## A table of formation energy, minimum optical phonon frequency, mean nearest-neighbour distance and maximum zone-centre phonon frequency without LO shift for crystals of space group Amm2

For 6 crystals of space group Amm2 I computed the formation energy, minimum optical phonon frequency, mean nearest-neighbour distance and maximum zone-centre phonon frequency without LO shift with PET-MAD-S 1.6 in UPET 0.3.1. The table gives the results.

| crystal | formation energy (eV/atom) | min. optical phonon at Γ (cm⁻¹) | mean nearest-neighbour distance (Å) | max. phonon at Γ, no LO shift (cm⁻¹) |
|---|---|---|---|---|
| Sc5GaN6 | -1.798 | -50 | 2.08 | 688 |
| RbNa2S3 | -1.020 | 23 | 2.56 | 495 |
| Na5LiS6 | -1.020 | 41 | 2.47 | 488 |
| Ta2WMo3 | -0.063 | 102 | 2.73 | 217 |
| ZrMoSi3Ge | -0.258 | 126 | 2.67 | 324 |
| Ta2Nb3N5 | -1.367 | 149 | 2.22 | 747 |

Most crystals with a higher formation energy also have a larger mean nearest-neighbour distance. The highest formation energy I found is that of Ta2WMo3 (-0.063 eV/atom). The lowest formation energy is that of Sc5GaN6 (-1.798 eV/atom). The phonon frequencies below include negative values where the frequency is imaginary. For those structures, this form is not stable.